A table of maximum gap near the Fermi level, change in volume per atom and distance to the site's neighbours for point defects in crystals that contain oxygen

Below are the maximum gap near the Fermi level, change in volume per atom and distance to the site's neighbours of 6 point defects in crystals that contain oxygen, obtained from PBE calculations in SIESTA 5.4.2.

| crystal | crystal structure | defect | max. gap near the Fermi level (eV) | change in volume (%) | mean distance to neighbours (Å) |
|---|---|---|---|---|---|
| HfO2 | P4_2/nmc | 12.5% Si, +3% biaxial strain in the (001) plane | 3.918 | -3.499 | 1.73 |
| MgO | wurtzite | Ga-doped, cell of 36 atoms | 2.833 | 1.422 | 1.96 |
| Ta2O5 | Cmmm | 12.5% W | 1.792 | -0.490 | 1.96 |
| SrZrO3 | cubic perovskite | In-doped, cell of 40 atoms | 3.422 | 0.809 | 2.14 |
| ZrO2 | Ccce | 12.5% F, +1.5% biaxial strain in the (110) plane | 3.742 | 0.804 | 2.25 |
| ScGa2InO6 | R3 | 25% Sn | 1.659 | 4.633 | 2.25 |

Among these crystals, the maximum gap near the Fermi level is largest for HfO2 with 12.5% Si (3.918 eV) and smallest for ScGa2InO6 with 25% Sn (1.659 eV). Crystals with a larger maximum gap near the Fermi level tend to have a smaller change in volume per atom. The trend does not hold for In-doped SrZrO3 relative to Ta2O5 with 12.5% W. The maximum gap near the Fermi level is larger for In-doped SrZrO3 (3.422 eV) than for Ta2O5 with 12.5% W (1.792 eV), while the change in volume per atom is larger for In-doped SrZrO3 (0.809 %) than for Ta2O5 with 12.5% W (-0.490 %).